## Computed shear modulus and band gap of crystals of space group Amm2

The table below covers 10 crystals of space group Amm2. Its columns give the shear modulus and band gap. None of these values was measured. They come from r2SCAN calculations in GPAW. No calculation is behind the mean atomic mass. You can read it off the formula.

```
crystal      shear modulus (GPa)  mean atomic mass (u)  band gap (eV)
AlB3Sb4                       62                 68.31          0.192
ZnCd3Te3S                     16                102.18          0.439
Cd4Te3Se                      15                113.93          0.825
Ga2In2AsP3                    41                 67.12          1.012
Al2Ga2AsP3                    51                 45.16          1.710
Cd4SeS3                       17                 78.10          1.268
AlB3As4                       87                 44.89          0.741
Si3Ge5                        46                 55.93          0.000
Si5Ge2Sn                      57                 50.55          0.356
Mg3ZnTeSe2S                   19                 56.99          1.438
```

The shear modulus spans a range from 15 GPa for Cd4Te3Se to 87 GPa for AlB3As4. In most cases a higher mean atomic mass goes with a lower shear modulus. Take AlB3Sb4 and Si3Ge5. The mean atomic mass of AlB3Sb4 is higher, 68.31 u against 55.93 u. But its shear modulus is higher, 62 GPa against 46 GPa. Al2Ga2AsP3 and AlB3As4 have nearly the same mean atomic mass, 45.16 u and 44.89 u. Their shear modulus differs clearly: 51 GPa against 87 GPa. The mean shear modulus is 67 GPa for the 3 crystals that contain aluminium. It is 30 GPa for all the others.